For this exercise we computed the band gap and volume per atom of 13 crystals that contain sulfur with LDA, using GPAW 26.7.0, and collected the results in the following table. Measured band gaps are usually larger than those calculated with LDA.

| crystal | band gap (eV) | volume per atom (Å³) |
|---|---|---|
| PtS (P4_2/mmc) | 0.5 | 17.88 |
| Sc2SeS (P4/mmm) | 0.0 | 17.79 |
| ZnHg2SeS2 (I-4m2) | 0.0 | 23.42 |
| GeSeS (P1) | 1.3 | 23.58 |
| MgZn2SeS2 (I-4m2) | 2.0 | 20.58 |
| Ga2S3 (R-3c) | 0.6 | 17.70 |
| Hg2TeS (R-3m) | 0.0 | 22.99 |
| CdCS3 (R-3c) | 0.5 | 18.73 |
| Sb2S3 (R-3m) | 0.0 | 22.64 |
| HfTiS4 (P-3m1) | 0.0 | 19.01 |
| Zn2HgS3 (Imm2) | 0.9 | 20.30 |
| AgCSN (P6_3mc) | 2.0 | 20.40 |
| TiS2 (P6_3/mmc) | 0.0 | 17.66 |

If you compare the volume per atom with the band gap, you will not find a consistent pattern in this table. Grouping the crystals gives the following means for the volume per atom: 22.24 Å³ for the 3 that contain mercury, and 19.60 Å³ for the remainder.